### Crystals that contain arsenic: formation energy, density and mean nearest-neighbour distance

Calculated formation energy, density and mean nearest-neighbour distance are tabulated for 9 crystals that contain arsenic. Calculations were done with PBE in Quantum ESPRESSO 7.5. Mean atomic masses are taken from the formulas, not from the calculations. Volumes from PBE are usually slightly larger than measured ones. Densities are accordingly slightly too low.

```
crystal            formation energy (eV/atom)  density (g/cm³)  mean atomic mass (u)  mean nearest-neighbour distance (Å)
In5Sb3As2 (I-4m2)                       −0.15             5.38                   109                                 2.77
In5Sb2As2P (R3m)                        −0.16             5.25                   100                                 2.70
SrZn2As2 (P-3m1)                        −0.66             5.34                    74                                 2.68
Al2GaAs3 (P-3m1)                        −0.15             5.06                    58                                 2.66
In6As5P (Cm)                            −0.24             5.21                    91                                 2.64
BaCoNiAs2 (I-4m2)                       −0.59             6.65                    81                                 2.57
AlGa4SbAs4 (Imm2)                       −0.32             4.86                    73                                 2.51
ScNi6AsP3 (P-6m2)                       −0.60             6.78                    51                                 2.32
Al4AsN3 (Amm2)                          −0.78             3.50                    28                                 1.99
```

A larger mean nearest-neighbour distance mostly goes with a higher mean atomic mass here. The trend is not followed by SrZn2As2 and In6As5P. The mean nearest-neighbour distance of SrZn2As2 is larger (2.68 Å, against 2.64 Å for In6As5P), while the mean atomic mass of SrZn2As2, at 74 u, is lower than the 91 u of In6As5P. Of all entries, In5Sb3As2 has the largest mean nearest-neighbour distance (2.77 Å) and Al4AsN3 the smallest (1.99 Å).